Density and bulk modulus in crystals of space group P6_3mc

The table lists the density and bulk modulus of 6 crystals of space group P6_3mc, calculated with vdW-DF-cx in SIESTA 5.4.2.

```
crystal  density (g/cm³)  bulk modulus (GPa)
GaInS2             4.319                  34
MgS                1.998                  54
CdS                4.837                  66
HgS                7.634                  74
ZnS                4.163                  76
SiC                3.152                 218
```

The bulk modulus ranges from 34 GPa for GaInS2 to 218 GPa for SiC. The table shows no clear relation between bulk modulus and density. In ZnS 76 GPa, CdS 66 GPa, HgS 74 GPa, the bulk modulus does not follow a single direction along the group.